Density and volume per atom of crystals of two elements

Here you will find calculated values of the density and volume per atom for 7 crystals of two elements. The calculations were done with PBE in the unnamed code. The mean atomic mass needs no calculation. It is given by the formula of each crystal.

```
crystal           density (g/cm³)  volume per atom (Å³)  mean atomic mass (u)
YF5 (P4/mmm)                2.984                  17.1                  30.6
TiSi2 (Immm)                4.013                  14.3                  34.7
Ti3S2 (R32)                 4.166                  16.6                  41.5
MgI2 (fluorite)             4.330                  35.5                  92.7
Sn3S5 (R-3m)                4.642                  23.1                  64.6
MoGe (NiAs type)            8.721                  16.1                  84.3
SrW2 (CdI2 type)           12.600                  20.0                 151.8
```

Of all crystals in the table, SrW2 has the highest density (12.600 g/cm³) and YF5 the lowest (2.984 g/cm³). Looking at the density and the mean atomic mass side by side, the two tend to rise together. Sn3S5 and MgI2 go against this tendency. The density of Sn3S5 (4.642 g/cm³) is higher than that of MgI2 (4.330 g/cm³), yet its mean atomic mass (64.6 u) is lower than the mean atomic mass of MgI2 (92.7 u). MgI2 is less dense than Sn3S5 even though its atoms are heavier. The reason is that they take up more room, with a volume per atom of 35.5 Å³ against 23.1 Å³.

The densities here are likely slightly too low, since PBE usually gives volumes slightly larger than measured.